### Crystals of space group C2/m and their calculated bulk modulus and transverse speed of sound

For 10 crystals of space group C2/m, the bulk modulus and transverse speed of sound were calculated with PBE, using the unnamed plane-wave code. The results are given in the table below. Unlike the other columns, the mean atomic mass is not calculated but taken from the formula.

| crystal | bulk modulus (GPa) | mean atomic mass (u) | transverse speed of sound (km/s) |
|---|---|---|---|
| YSc4AlN6 | 189.1 | 31.6 | 5.45 |
| Sc2Si2O7 | 158.2 | 23.5 | 4.66 |
| NaNiO2 | 108.0 | 28.4 | 3.72 |
| Y2O3 | 142.4 | 45.2 | 3.43 |
| ZnGeO3 | 140.1 | 37.2 | 3.01 |
| GaAlSb2 | 51.2 | 85.1 | 2.19 |
| AgAuPd2 | 140.8 | 129.4 | 1.88 |
| AgHgPd2 | 118.0 | 130.3 | 1.60 |
| InAg7O4 | 54.7 | 77.8 | 0.72 |
| InAu7O4 | 65.8 | 129.8 | 0.70 |

Among these crystals, the bulk modulus of YSc4AlN6 is the highest, at 189.1 GPa. That of GaAlSb2 is the lowest, at 51.2 GPa. The table shows a tendency for the bulk modulus to be higher in crystals whose transverse speed of sound is higher. An exception is found in NaNiO2 and AgAuPd2: although the transverse speed of sound of NaNiO2 is higher (3.72 km/s against 1.88 km/s), its bulk modulus is lower than that of AgAuPd2 (108.0 GPa against 140.8 GPa).